A table of surface energy and mean nearest-neighbour distance for films with (010) faces that contain copper

We begin with a table of 8 films with (010) faces that contain copper. It shows the surface energy and mean nearest-neighbour distance of each crystal, calculated in UPET 0.3.1 with PET-OMAD-S.

\begin{tabular}{lrrrr}
\hline
crystal & crystal structure & film & surface energy (J/m²) & mean nearest-neighbour distance (Å) \\
\hline
Al2Cu(010) & Cmmm & 17.4 Å & 1.203 & 2.637 \\
CuAg2Sn(010) & P2\_1/m & 9.1 Å & 0.853 & 2.699 \\
CuSe2(010) & Pnnm & 12.2 Å & 0.229 & 2.408 \\
CaLaCu4Ge4(010) & C2/m & 4.2 Å & 1.177 & 2.488 \\
Cu2SnS3(010) & Cc & 5.7 Å & 0.449 & 2.266 \\
CuSn4(010) & Ccce & 18.1 Å & 0.356 & 2.731 \\
Al3Cu(010) & C2/m & 7.0 Å & 1.137 & 2.595 \\
GaCuSeS(010) & Cc & 11.7 Å & 0.412 & 2.277 \\
\hline
\end{tabular}

Knowing the mean nearest-neighbour distance of a crystal in this table does not allow a reliable guess at its surface energy. The surface energy ranges from 0.229 J/m² for CuSe2(010) to 1.203 J/m² for Al2Cu(010).